### Debye temperature, Poisson's ratio and bulk modulus of crystals of space group Pmmm

We calculated the Debye temperature, Poisson's ratio and bulk modulus of 9 crystals of space group Pmmm with EAM, running the calculations in LAMMPS 22 Jul 2025. The table gathers the results. The mean atomic mass in the table is not a result of the calculations. It follows directly from the chemical formula.

```
crystal     elastic Debye temperature (K)  mean atomic mass (u)  Poisson's ratio  bulk modulus (GPa)
FeCoNi2                             408.1                    58             0.32                 162
TiTaW6                              359.7                   166             0.29                 260
Co2NiPd                             343.4                    71             0.35                 166
FeCoPd2                             339.5                    82             0.36                 186
FePd2Pt                             300.9                   116             0.37                 227
CuPd3                               289.0                    96             0.38                 179
FeCoPt2                             278.4                   126             0.37                 224
FeCoNi2Pt4                          269.6                   127             0.38                 218
Fe3Co3Pt2                           265.5                    92             0.39                 177
```

In this table, Debye temperature and Poisson's ratio tend to pull against each other, with a higher Debye temperature in most cases pairing with a lower Poisson's ratio. FeCoNi2 and TiTaW6 run against this tendency. FeCoNi2 has the higher Debye temperature of the two (408.1 K and 359.7 K), while its Poisson's ratio is higher (0.32 and 0.29). In FeCoNi2 408.1 K, FeCoPd2 339.5 K, FeCoPt2 278.4 K, a single element is replaced by the next one down its group each time, and the Debye temperature goes down with each replacement. Scanning the Debye temperature column, you will find the largest value for FeCoNi2, at 408.1 K, and the smallest for Fe3Co3Pt2, at 265.5 K.